Calculated minimum direct gaps are tabulated for 15 crystals that contain copper. Calculations were done with PBEsol in Quantum ESPRESSO. The mean atomic mass is given by the chemical formula alone and was not calculated.

| crystal | structure | mean atomic mass (u) | minimum direct gap (eV) |
|---|---|---|---|
| NbCu3Te4 | P-43m | 99.24 | 1.34 |
| Ta3CuO8 | Pmmn | 61.20 | 0.41 |
| AlCuCl4 | P-42c | 38.72 | 2.75 |
| YCuSO | P-6m2 | 50.13 | 1.50 |
| Cs6CuAuO2 | P-6m2 | 109.00 | 1.53 |
| GaCuW2O8 | P2 | 52.41 | 0.59 |
| CsCuS2 | Cmcm | 65.14 | 1.09 |
| KCuTe | P6_3/mmc | 76.75 | 0.69 |
| TiCu4S4 | I-42m | 47.81 | 1.72 |
| Cu2Se | Pn-3m | 68.69 | 1.67 |
| YCuSeO | R3m | 61.86 | 0.94 |
| Ga2CuAuO4 | P-6m2 | 57.99 | 1.38 |
| LiIn2CuSe4 | I-4 | 77.00 | 0.43 |
| GaCuS2 | I-42d | 49.35 | 0.81 |
| GaCuSiO4 | C2/m | 32.19 | 0.22 |

At 2.75 eV, the minimum direct gap of AlCuCl4 is the largest in the table. The smallest is that of GaCuSiO4, at 0.22 eV. The minimum direct gap and the mean atomic mass appear unrelated here.